## Minimum direct gap, volume per atom and Poisson's ratio computed for crystals that contain lead

Below are minimum direct gap, volume per atom and Poisson's ratio of 9 crystals that contain lead. All values were calculated in CP2K with PBE.

| crystal | minimum direct gap (eV) | volume per atom (Å³) | Poisson's ratio |
|---|---|---|---|
| SiPbC2 (I-42d) | 1.430 | 14.193 | 0.19 |
| HfPbO3 (cubic perovskite) | 2.440 | 14.215 | 0.27 |
| SrPbF4 (R-3m) | 4.944 | 17.641 | 0.31 |
| SiPbO4 (F-43m) | 0.613 | 25.072 | 0.45 |
| Pb7Se3S4 (R-3m) | 0.456 | 28.291 | 0.25 |
| Pb2SeS (Pmn2_1) | 0.322 | 28.827 | 0.26 |
| CdPb2Te2Se (P-3m1) | 0.701 | 31.420 | 0.31 |
| SnPb6Te7 (R-3) | 0.654 | 35.141 | 0.23 |
| TlPbI3 (cubic perovskite) | 1.334 | 51.894 | 0.33 |

The highest Poisson's ratio belongs to SiPbO4, at 0.45. The lowest Poisson's ratio belongs to SiPbC2, at 0.19. No clear link between volume per atom and Poisson's ratio appears in these data. Measured volumes are usually slightly smaller than those from PBE, so measured densities are slightly higher.